The table reports minimum optical phonon frequency, maximum zone-centre phonon frequency without LO shift and formation energy for 7 crystals of space group P-3m1 that contain lead. These values were not measured but calculated, with PET-MAD-S 1.6 in UPET. The mean atomic mass listed in the table is obtained from the formula alone, not from the calculations.

```json
[
  {"crystal": "Mg2PbSe3", "min. optical phonon at Γ (cm⁻¹)": 57.3, "max. phonon at Γ, no LO shift (cm⁻¹)": 308, "mean atomic mass (u)": 82, "formation energy (eV/atom)": -1.17},
  {"crystal": "CdPb2S3", "min. optical phonon at Γ (cm⁻¹)": 30.1, "max. phonon at Γ, no LO shift (cm⁻¹)": 261, "mean atomic mass (u)": 104, "formation energy (eV/atom)": -0.70},
  {"crystal": "ZnPb2Se3", "min. optical phonon at Γ (cm⁻¹)": -28.1, "max. phonon at Γ, no LO shift (cm⁻¹)": 168, "mean atomic mass (u)": 119, "formation energy (eV/atom)": -0.60},
  {"crystal": "Ge2PbTe3", "min. optical phonon at Γ (cm⁻¹)": -70.0, "max. phonon at Γ, no LO shift (cm⁻¹)": 154, "mean atomic mass (u)": 123, "formation energy (eV/atom)": -0.17},
  {"crystal": "Pb3TeS2", "min. optical phonon at Γ (cm⁻¹)": 34.9, "max. phonon at Γ, no LO shift (cm⁻¹)": 211, "mean atomic mass (u)": 136, "formation energy (eV/atom)": -0.62},
  {"crystal": "GePb", "min. optical phonon at Γ (cm⁻¹)": 29.0, "max. phonon at Γ, no LO shift (cm⁻¹)": 272, "mean atomic mass (u)": 140, "formation energy (eV/atom)": 0.21},
  {"crystal": "BaPb2As2", "min. optical phonon at Γ (cm⁻¹)": 53.0, "max. phonon at Γ, no LO shift (cm⁻¹)": 148, "mean atomic mass (u)": 140, "formation energy (eV/atom)": -0.56}
]
```

The formation energy is highest for GePb (0.21 eV/atom) and lowest for Mg2PbSe3 (-1.17 eV/atom). A broad positive relation between formation energy and mean atomic mass is seen: the crystals with a higher formation energy mostly show a higher mean atomic mass. The tendency does not hold for ZnPb2Se3 and Pb3TeS2. With a formation energy of -0.60 eV/atom, ZnPb2Se3 exceeds Pb3TeS2 (-0.62 eV/atom), but its mean atomic mass, 119 u, is lower than that of Pb3TeS2, 136 u.

Imaginary frequencies are given as negative values in the table. Their presence shows that the structure is unstable in this form.